The table lists 9 films with (100) faces with their band gap and ionisation energy. All values were calculated with PBE in Quantum ESPRESSO.

```
crystal,crystal structure,film,band gap (eV),ionisation energy (eV)
AlIn2N3(100),–,"10 Å, In at the surface",0.78,5.2
GeSe2(100),Fdd2,12.7 Å,1.17,5.4
Ga2AsP(100),–,"8 Å, As at the surface",1.57,5.4
Cd4HgS5(100),I-4m2,4.2 Å,1.76,5.9
MgSiN2(100),Pna2_1,8.0 Å,2.14,4.8
HfTiO4(100),P2_1,14.8 Å,2.37,7.3
MgH2(100),rutile,11.3 Å,3.30,6.1
ZrTiO4(100),I-4m2,3.9 Å,3.57,7.2
BeO(100),P4_2/mnm,9.3 Å,5.67,6.9
```

BeO(100) has the largest band gap in the table, 5.67 eV. AlIn2N3(100) has the smallest, 0.78 eV. The ionisation energy and the band gap tend to rise together. A higher ionisation energy usually comes with a larger band gap.

GeSe2(100) and MgSiN2(100) break the tendency. With 5.4 eV, GeSe2(100) has a higher ionisation energy than MgSiN2(100), which has 4.8 eV. Yet the band gap of GeSe2(100), 1.17 eV, is smaller than that of MgSiN2(100), 2.14 eV. Likewise, HfTiO4(100) and BeO(100) run against the tendency. For HfTiO4(100), the ionisation energy is 7.3 eV and the band gap is 2.37 eV. For BeO(100), the values are 6.9 eV and 5.67 eV. So HfTiO4(100) has the higher ionisation energy but the smaller band gap. The mean band gap is 3.87 eV for the 3 crystals that contain oxygen, and 1.79 eV for the others.